Listed are 11 single layers that contain sulfur and their maximum atomic spin moment and band gap. The calculations used WC and were carried out in GPAW 26.7.0. The crystal structures were relaxed beforehand with PBE.

```json
[
  {"crystal": "CrSiS3", "max. spin moment of an atom (μB)": 2.74, "band gap (eV)": 0.914},
  {"crystal": "Cr2Si2Te5S", "max. spin moment of an atom (μB)": 2.86, "band gap (eV)": 0.599},
  {"crystal": "VSnSe2S2", "max. spin moment of an atom (μB)": 0.87, "band gap (eV)": 0.000},
  {"crystal": "VSeS", "max. spin moment of an atom (μB)": 0.66, "band gap (eV)": 0.000},
  {"crystal": "VSn3S8", "max. spin moment of an atom (μB)": 0.86, "band gap (eV)": 0.000},
  {"crystal": "MnPtSeS3", "max. spin moment of an atom (μB)": 2.94, "band gap (eV)": 0.534},
  {"crystal": "MnPtS4", "max. spin moment of an atom (μB)": 2.92, "band gap (eV)": 0.619},
  {"crystal": "CrSiTeS2", "max. spin moment of an atom (μB)": 2.79, "band gap (eV)": 0.898},
  {"crystal": "MnPtSe2S2", "max. spin moment of an atom (μB)": 2.98, "band gap (eV)": 0.389},
  {"crystal": "Cr2Si2TeS5", "max. spin moment of an atom (μB)": 2.77, "band gap (eV)": 0.943},
  {"crystal": "MnPtSe3S", "max. spin moment of an atom (μB)": 2.98, "band gap (eV)": 0.358}
]
```

Knowing the maximum atomic spin moment of a crystal here says little about its band gap. Of the crystals listed, 3 contain vanadium. Their mean maximum atomic spin moment is 0.80 μB, while the remaining crystals average 2.87 μB.